**Volume per atom and density of crystals that contain aluminium**

I calculated the volume per atom and density of 10 crystals that contain aluminium with revPBE+D3(BJ) in VASP, and the table below lists the results. I took the mean atomic mass from the formula, not from the calculations.

| crystal | volume per atom (Å³) | density (g/cm³) | mean atomic mass (u) |
|---|---|---|---|
| AlN (rock salt) | 8.09 | 4.21 | 20 |
| Al2O3 (P-6m2) | 10.16 | 3.33 | 20 |
| AlN (wurtzite) | 10.31 | 3.30 | 20 |
| AlN (zinc blende) | 10.33 | 3.29 | 20 |
| AlNi3 (Cu3Au type) | 10.77 | 7.83 | 51 |
| AlRu (CsCl type) | 12.94 | 8.22 | 64 |
| TiAl3 (I4/mmm) | 14.95 | 3.58 | 32 |
| TiAl (CsCl type) | 15.11 | 4.11 | 37 |
| ScAl3 (Cu3Au type) | 16.27 | 3.21 | 31 |
| AlSn (WC type) | 23.88 | 5.07 | 73 |

On the whole the density goes up with the mean atomic mass, with some exceptions. I note ScAl3 as an exception. Against AlN (rock salt), it has the higher mean atomic mass (31 u against 20 u), while its density is lower (3.21 g/cm³ against 4.21 g/cm³). Why is ScAl3 less dense than AlN (rock salt) despite the heavier atoms? Its volume per atom is larger: 16.27 Å³ compared with 8.09 Å³. That accounts for it. AlRu has the highest density in the table (8.22 g/cm³), and ScAl3 has the lowest density (3.21 g/cm³).